### Crystals that contain tellurium compared by minimum optical phonon frequency, volume per atom, density and elastic constant C12

The table below lists the minimum optical phonon frequency, volume per atom, density and elastic constant C12 of 17 crystals that contain tellurium, all calculated with PBEsol in VASP 6.6.1.

| crystal | min. optical phonon at Γ (cm⁻¹) | volume per atom (Å³) | density (g/cm³) | C12 (GPa) |
|---|---|---|---|---|
| ZnIn2Te4 (I-4) | 48.3 | 32.762 | 5.83 | 24 |
| Mg2AlAgTe4 (I-42m) | 36.6 | 31.626 | 4.55 | 37 |
| Mg2Zn2CdTe5 (I-4m2) | 35.6 | 31.310 | 4.93 | 23 |
| InSbTe2 (R-3m) | 54.2 | 30.803 | 6.63 | 21 |
| GaAgTe2 (I-42d) | 31.6 | 29.822 | 6.02 | 42 |
| HfWTe8 (P422) | 52.4 | 28.770 | 7.98 | 20 |
| Zn2HgTe2S (P3m1) | 21.5 | 27.085 | 6.32 | 37 |
| Hg6TeS5 (P31m) | 22.2 | 26.891 | 7.67 | 48 |
| Zn3HgTe2Se2 (P3m1) | 20.7 | 26.707 | 6.29 | 39 |
| Cd5TeS4 (R3m) | 21.6 | 26.510 | 5.12 | 50 |
| ScTlTe2 (P4/mmm) | -122.8 | 26.348 | 7.95 | 64 |
| Zn3Te2Se (I-4m2) | 53.1 | 26.043 | 5.64 | 27 |
| Zn2TeSe (I-42d) | 59.4 | 25.053 | 5.59 | 46 |
| MgZn2Te3 (P-3m1) | -35.7 | 23.789 | 6.26 | 44 |
| PdPtTe2 (P-3m1) | 56.9 | 21.217 | 10.89 | 121 |
| Li2InPTe (P4/mmm) | -41.8 | 21.203 | 4.50 | 65 |
| Al2TeC (R3m) | 107.7 | 18.979 | 4.23 | 38 |

The elastic constant C12 is highest for PdPtTe2, at 121 GPa, and lowest for HfWTe8, at 20 GPa. Compare the volume per atom with the elastic constant C12: where the first is larger, the second is usually lower. Compare Cd5TeS4 with Al2TeC. Although Cd5TeS4 has the larger volume per atom of the two (26.510 Å³ against 18.979 Å³), its elastic constant C12 of 50 GPa is higher than the 38 GPa of Al2TeC. Although PdPtTe2 and Li2InPTe agree closely in volume per atom (21.217 Å³ and 21.203 Å³), the elastic constant C12 of PdPtTe2 is 121 GPa and that of Li2InPTe is 65 GPa.

A frequency printed with a minus sign in this table is not a real negative frequency. It marks an imaginary one, and that is the sign that the structure is unstable in this form. Whether all of these crystals can be made is not something these calculations can show, and some of them exist only on paper.